Using the unnamed code with r2SCAN, we computed minimum direct gap and surface energy for 7 films that contain hydrogen. The values follow.

| crystal | crystal structure | film | minimum direct gap (eV) | surface energy (J/m²) |
|---|---|---|---|---|
| RbGaSbH(11-20) | P3m1 | 4.4 Å | 1.53 | 0.36 |
| Li4HN(001) | I4_1/a | 4.9 Å | 1.44 | 0.84 |
| Li2HIO(001) | Pnma | 6.5 Å | 4.54 | 0.23 |
| NaHO(010) | P2_1/m | 15.2 Å | 3.22 | 0.51 |
| HC2N3(110) | Cmc2_1 | 3.9 Å | 2.98 | 0.31 |
| BaH2(010) | Pnma | 8.2 Å | 3.33 | 0.52 |
| Li2HCl(11-20) | R-3m | 15.0 Å | 4.42 | 0.28 |

Where the surface energy is higher, the minimum direct gap is usually smaller. This does not hold for BaH2(010) and RbGaSbH(11-20). Although BaH2(010) has the higher surface energy (0.52 J/m² against 0.36 J/m²), its minimum direct gap of 3.33 eV is larger than the 1.53 eV of RbGaSbH(11-20).